This table collects calculated formation energies for 16 crystals that contain silver, obtained with PBEsol as implemented in GPAW 26.7.0. From the formula alone follows the mean atomic mass, so this column is not a calculated result.

```
crystal,structure,mean atomic mass (u),formation energy (eV/atom)
Al2Co2NiAg,P-4m2,56.4,0.33
Li2MgAg3,P-3m1,60.3,-0.20
NaGa8Ag,C2/m,68.9,-0.04
AgSbSO,P3m1,69.4,-0.21
InAgS2,Ama2,71.7,-0.40
Co2Ag2SiGe3,Pm,72.4,-0.10
ZnCuAgSiSe4,I-4,72.6,-0.34
Ga3Ag2,P-3m1,85.0,0.02
AgBiO2,C2/m,87.2,-0.76
Ag2HgSiTeSe3,Cm,101.1,-0.19
Cu5AgPt2,Cmmm,102.0,-0.07
CdAg2Sn,F-43m,111.7,0.08
CsAgPb2Br6,P4/mmm,113.5,-0.85
TiAg2Au,P4/mmm,115.1,-0.01
Ag3AuSn4,C2/m,124.4,-0.07
AgAuPd2Sb2,P3m1,126.9,-0.14
```

For formation energy, the extremes are Al2Co2NiAg with 0.33 eV/atom and CsAgPb2Br6 with -0.85 eV/atom. No clear connection between mean atomic mass and formation energy appears in these data. CsAgPb2Br6 and TiAg2Au have nearly the same mean atomic mass (113.5 u and 115.1 u) but clearly different values of formation energy (-0.85 eV/atom and -0.01 eV/atom).